Band gap and ionisation energy across a set of films with (100) faces

The 6 films with (100) faces in the following table are characterised by their band gap and ionisation energy, each value being the result of a calculation with PBEsol in Quantum ESPRESSO 7.5.

```
crystal      crystal structure                    film  band gap (eV)  ionisation energy (eV)
Si3Sn(100)                P2/m         5.7 Å, H-capped           1.22                     4.9
HfTiO4(100)             Pmn2_1                   5.8 Å           4.24                     7.6
TiO2(100)                 Pbcn                   4.5 Å           3.11                     7.9
ZrTiO4(100)                  –  10 Å, O at the surface           2.40                     6.4
ZrO2(100)             P4_2/nmc                   9.0 Å           3.02                     5.1
Al2O3(100)                C2/m                  11.5 Å           4.39                     7.0
```

The band gap broadly follows the ionisation energy, so that crystals whose ionisation energy is higher tend to have a band gap that is larger too. A departure from this tendency is seen for TiO2(100) and Al2O3(100). Of the two, TiO2(100) has the higher ionisation energy, 7.9 eV compared with 7.0 eV, whereas its band gap, 3.11 eV, is smaller than the 4.39 eV of Al2O3(100). Of the crystals listed, Al2O3(100) has the largest band gap, 4.39 eV, and Si3Sn(100) the smallest, at 1.22 eV.